Here are 10 crystals of space group I4/mmm. We calculated their density and volume per atom with PBEsol, using the unnamed code. The mean atomic mass is here for reference. It's fixed by the formula, not computed.

```
crystal,density (g/cm³),mean atomic mass (u),volume per atom (Å³)
Os,22.7,190.2,13.9
Ta3Cu,15.4,151.6,16.4
Ag,10.6,107.9,16.9
Sr2AlPd2,5.4,83.0,25.7
As,6.6,74.9,18.9
Ni,9.3,58.7,10.5
Cr3As,8.1,57.7,11.8
LaC2,5.5,54.3,16.5
CdF2,6.4,50.1,13.0
Ca,1.6,40.1,40.5
```

For the density, the two ends are Os at 22.7 g/cm³ and Ca at 1.6 g/cm³. Now compare the mean atomic mass with the density. A higher mean atomic mass mostly comes with a higher density. Here's an exception. The mean atomic mass of Sr2AlPd2, 83.0 u, is higher than the 57.7 u of Cr3As. Even so, the density of Sr2AlPd2 is lower: 5.4 g/cm³, where Cr3As has 8.1 g/cm³. Sr2AlPd2 has heavier atoms than Cr3As. Still, Sr2AlPd2 is the less dense one. That is because its atoms take up more room: 25.7 Å³ per atom against 11.8 Å³. The volume difference is the whole story here.